### Table of maximum shift of a host atom, defect formation energy, outward shift of the neighbours and density of states near the Fermi level for point defects in crystals that contain hydrogen

This step of the workflow collects the maximum shift of a host atom, defect formation energy, outward shift of the neighbours and density of states near the Fermi level of 7 point defects in crystals that contain hydrogen, each calculated with PBEsol using GPAW.

```json
[
  {"crystal": "LuH2", "crystal structure": "I4/mmm", "defect": "Lu vacancy, −2% biaxial strain in the (001) plane, cell of 23 atoms", "max. shift of a host atom (Å)": 0.3, "defect formation energy (eV)": 1.5, "mean outward shift of neighbours (Å)": 0.13, "DOS within 0.4 eV of the Fermi level (states/eV per atom)": 0.2},
  {"crystal": "SrTiCuH6", "crystal structure": "F-43m", "defect": "Cu vacancy, cell of 35 atoms", "max. shift of a host atom (Å)": 0.2, "defect formation energy (eV)": 0.8, "mean outward shift of neighbours (Å)": 0.09, "DOS within 0.4 eV of the Fermi level (states/eV per atom)": 0.6},
  {"crystal": "Sr2AsH", "crystal structure": "P4/mmm", "defect": "H vacancy, cell of 31 atoms", "max. shift of a host atom (Å)": 0.1, "defect formation energy (eV)": 1.3, "mean outward shift of neighbours (Å)": 0.09, "DOS within 0.4 eV of the Fermi level (states/eV per atom)": 0.1},
  {"crystal": "Li4RhH4", "crystal structure": "I4/m", "defect": "H vacancy, cell of 35 atoms", "max. shift of a host atom (Å)": 0.1, "defect formation energy (eV)": 1.0, "mean outward shift of neighbours (Å)": 0.07, "DOS within 0.4 eV of the Fermi level (states/eV per atom)": 0.1},
  {"crystal": "ScTiH4", "crystal structure": "R-3m", "defect": "Ti vacancy, cell of 23 atoms", "max. shift of a host atom (Å)": 0.1, "defect formation energy (eV)": 3.1, "mean outward shift of neighbours (Å)": 0.06, "DOS within 0.4 eV of the Fermi level (states/eV per atom)": 0.3},
  {"crystal": "HfH2", "crystal structure": "I4/mmm", "defect": "H vacancy, cell of 47 atoms", "max. shift of a host atom (Å)": 0.0, "defect formation energy (eV)": 0.8, "mean outward shift of neighbours (Å)": -0.03, "DOS within 0.4 eV of the Fermi level (states/eV per atom)": 0.2},
  {"crystal": "TiH2", "crystal structure": "fluorite", "defect": "Ti vacancy, cell of 47 atoms", "max. shift of a host atom (Å)": 0.0, "defect formation energy (eV)": 2.5, "mean outward shift of neighbours (Å)": -0.05, "DOS within 0.4 eV of the Fermi level (states/eV per atom)": 0.4}
]
```

Looking at the outward shift of the neighbours column, the Lu vacancy in LuH2 comes out on top with 0.13 Å and the Ti vacancy in TiH2 at the bottom with -0.05 Å. The outward shift of the neighbours mostly follows the maximum shift of a host atom, so that a larger maximum shift of a host atom tends to come with a larger outward shift of the neighbours. Each defect is treated as neutral, and its energy is taken with the pure elements as the source and destination of the exchanged atoms.